The table below lists the mean nearest-neighbour distance and formation energy of 15 crystals that contain arsenic. I calculate all values with PBEsol in GPAW 26.7.0.

| crystal | structure | mean nearest-neighbour distance (Å) | formation energy (eV/atom) |
|---|---|---|---|
| NbAs2 | I4/mmm | 2.7506 | -0.47 |
| BaPd2As2 | I4/mmm | 2.7296 | -0.76 |
| SrCdAsCl | Pmm2 | 2.8665 | -1.07 |
| AlIn3SbAs3 | P3m1 | 2.6151 | -0.17 |
| Nb6AsC5 | P-31m | 2.2380 | -0.37 |
| In4AsP3 | P-4m2 | 2.5581 | -0.21 |
| AlAs | Cmcm | 2.6196 | -0.23 |
| B3SbAsP | Imm2 | 2.0619 | 0.05 |
| YSc2InAs4 | I4/mmm | 2.7906 | -1.00 |
| ZrAs | rock salt | 2.7004 | -1.16 |
| Ga4SbAs3 | P3m1 | 2.4879 | -0.23 |
| GaInBiAs | Pmm2 | 2.6137 | -0.05 |
| Ba2Cu2AsP | P-6m2 | 2.7283 | -0.76 |
| Ba2Pd4Bi3As | I4mm | 2.8131 | -0.55 |
| IrAs2 | P2_1/c | 2.4392 | -0.49 |

On the whole, the formation energy falls as the mean nearest-neighbour distance rises: where the mean nearest-neighbour distance is larger, the formation energy tends to be lower. Ba2Pd4Bi3As and ZrAs go against this: Ba2Pd4Bi3As has the larger mean nearest-neighbour distance (2.8131 Å against 2.7004 Å), yet its formation energy is higher, -0.55 eV/atom against -1.16 eV/atom. SrCdAsCl has the largest mean nearest-neighbour distance in the table, 2.8665 Å, and B3SbAsP the smallest, 2.0619 Å.